Elastic constant C12, elastic constant C13 and Young's modulus across crystals of space group R3

The table below lists 10 crystals of space group R3 with their elastic constant C12, elastic constant C13 and Young's modulus, all calculated with PET-MAD-S 1.6 in UPET 0.3.1.

```
crystal      C12 (GPa)  C13 (GPa)  Young's modulus (GPa)
Li3SI               14         16                  35.18
Cu3AuPd2Sn6         90         59                  67.32
NaLiTaVO6           82         71                 120.49
LuGaO3             126         79                 171.50
MgCdGe2O6          151         85                 210.28
Ru4GeSn3            98         90                 162.89
Zr3Si3N8           108         91                 219.16
Si3Pb3N8            93        112                 125.63
LuGaIn2O6          160        114                 187.74
Ta3W4              135        137                 217.87
```

Crystals with a higher elastic constant C13 mostly have a higher Young's modulus as well, although this is a tendency rather than a strict rule. An exception appears with Si3Pb3N8 and MgCdGe2O6. The Young's modulus of Si3Pb3N8 is lower (125.63 GPa, against 210.28 GPa for MgCdGe2O6), even though Si3Pb3N8 has the higher elastic constant C13 (112 GPa, against 85 GPa). LuGaIn2O6 and Zr3Si3N8 form a further exception. The elastic constant C13 of LuGaIn2O6 is higher (114 GPa against 91 GPa for Zr3Si3N8), while the Young's modulus of LuGaIn2O6 is lower, with 187.74 GPa against 219.16 GPa. The highest elastic constant C13 in the table belongs to Ta3W4 (137 GPa). The lowest elastic constant C13 belongs to Li3SI (16 GPa).